Distance to the site's neighbours, change in volume per atom and density of states near the Fermi level of point defects in crystals that contain antimony from calculation

Here we gather the calculated distance to the site's neighbours, change in volume per atom and density of states near the Fermi level of 8 point defects in crystals that contain antimony. Every value was obtained with PBEsol using VASP 6.6.1.

```
crystal    crystal structure                      defect  mean distance to neighbours (Å)  change in volume (%)  DOS within 0.4 eV of the Fermi level (states/eV per atom)
Mo3Sb7                 Im-3m                     8.33% W                            2.826                   0.1                                                       0.84
SrCu2Sb2              P4/nmm                      25% Cd                            2.645                   0.0                                                       0.41
AlBSbN                   R3m  Si-doped, cell of 28 atoms                            1.884                  -0.2                                                       0.19
SnSb               rock salt  As-doped, cell of 32 atoms                            2.953                  -0.7                                                       0.47
CaZn2Sb2               P-3m1   S-doped, cell of 30 atoms                            2.599                  -1.5                                                       0.18
AuSbTe2                  R3m  Ni-doped, cell of 28 atoms                            2.555                  -1.6                                                       0.57
AlGa2Sb2P               P3m1  As-doped, cell of 24 atoms                            2.472                  -2.0                                                       0.06
AlGaSbP                  R3m                      25% Ge                            2.441                  -3.6                                                       0.15
```

On the whole, the change in volume per atom and the density of states near the Fermi level rise together: where the change in volume per atom is larger, the density of states near the Fermi level is mostly higher too, with some exceptions. Compare Si-doped AlBSbN with Ni-doped AuSbTe2: Si-doped AlBSbN has the larger change in volume per atom, -0.2 % against -1.6 %, while its density of states near the Fermi level of 0.19 states/eV per atom is lower than the 0.57 states/eV per atom of Ni-doped AuSbTe2. Among the crystals in the table, 3 contain aluminium. Their mean density of states near the Fermi level is 0.13 states/eV per atom, whereas the mean for the others is 0.49 states/eV per atom.